Calculated elastic constant C33, elastic constant C11 and formation energy of 18 crystals of four elements (PET-OMat-S, UPET 0.3.1).

```
crystal             C33 (GPa)  C11 (GPa)  formation energy (eV/atom)
ScAl3Ga2N6 (P3m1)         325      314.7                     -1.1404
Y2Pd2BiSb (R3m)           142      139.6                     -1.0212
Ta2Nb2CN3 (P4/mmm)        603      600.4                     -0.8428
Ti6CrGeC4 (P-6m2)         348      344.9                     -0.6917
MgZn3CdTe5 (R3m)           74       61.2                     -0.5369
LaCoAuGe2 (I-4m2)         159      158.0                     -0.5227
Al4SeC2S (I-4)            157      168.1                     -0.5200
Ta2CoNiSi2 (R3m)          312      315.8                     -0.4977
ZrMo2CN2 (I4/mmm)         580      368.2                     -0.4681
TiMoSiC (R3m)             259      240.9                     -0.4426
AlGa4As2P3 (R3m)          145      135.6                     -0.4153
NdFeCuSi3 (P-6m2)         291      190.6                     -0.3709
HfCrSiC (R3m)             274      236.0                     -0.3156
ZnAlSbTe (R3m)             93       83.2                     -0.3061
Na2Al2SiGe (P4mm)          65       76.6                     -0.1527
Ru3Mo3SiGe2 (P-6)         317      336.9                     -0.1288
HgSnTeS (P4/mmm)          135       54.5                     -0.1085
FeCo2SnB (P4/mmm)         357      366.1                     -0.0819
```

The formation energy is highest for FeCo2SnB (-0.0819 eV/atom) and lowest for ScAl3Ga2N6 (-1.1404 eV/atom). The formation energy does not follow the elastic constant C33 in any clear way here. For the 3 crystals that contain nitrogen, the formation energy averages -0.8171 eV/atom. The remaining crystals average -0.4075 eV/atom.

These calculations do not show whether all of these crystals can be made. Some exist only on paper.